# Calculated density of states near the Fermi level, shear modulus, Poisson's ratio and elastic constant C13 of crystals that contain titanium

This table gives calculated density of states near the Fermi level, shear modulus, Poisson's ratio and elastic constant C13 for 12 crystals that contain titanium. The calculations used PBEsol and were run in VASP 6.6.1.

| crystal | structure | DOS within 0.2 eV of the Fermi level (states/eV per atom) | shear modulus (GPa) | Poisson's ratio | C13 (GPa) |
|---|---|---|---|---|---|
| TiMoN | P3m1 | 0.40 | 132 | 0.2717 | 159 |
| TiTa2W2C5 | I4/mmm | 0.37 | 209 | 0.2496 | 147 |
| TiTaAlRu | P4mm | 1.11 | 67 | 0.3159 | 132 |
| TiAlC2 | P4/mmm | 0.52 | 115 | 0.2827 | 129 |
| TiAlCo | I4mm | 0.94 | 75 | 0.2906 | 127 |
| Ti2CN | P4/mmm | 0.31 | 210 | 0.2045 | 127 |
| TiTaSi2 | P-6m2 | 0.42 | 65 | 0.3281 | 124 |
| ZrHf2TiN4 | I-4m2 | 0.35 | 173 | 0.2459 | 116 |
| ZrTiC | R3m | 0.53 | 80 | 0.2517 | 72 |
| TiAl4Cu | I4/mmm | 0.95 | 44 | 0.2736 | 54 |
| YTiSn | P4/nmm | 1.10 | 37 | 0.3055 | 50 |
| Li5TiAs2N | P4/mmm | 0.15 | 52 | 0.1890 | 22 |

Ordering the crystals by rising Poisson's ratio puts them roughly in order of rising density of states near the Fermi level too. The tendency does not hold for TiTaSi2 and TiAl4Cu. With 0.3281, TiTaSi2 has a higher Poisson's ratio than TiAl4Cu (0.2736), while its density of states near the Fermi level, 0.42 states/eV per atom, is lower than that of TiAl4Cu (0.95 states/eV per atom).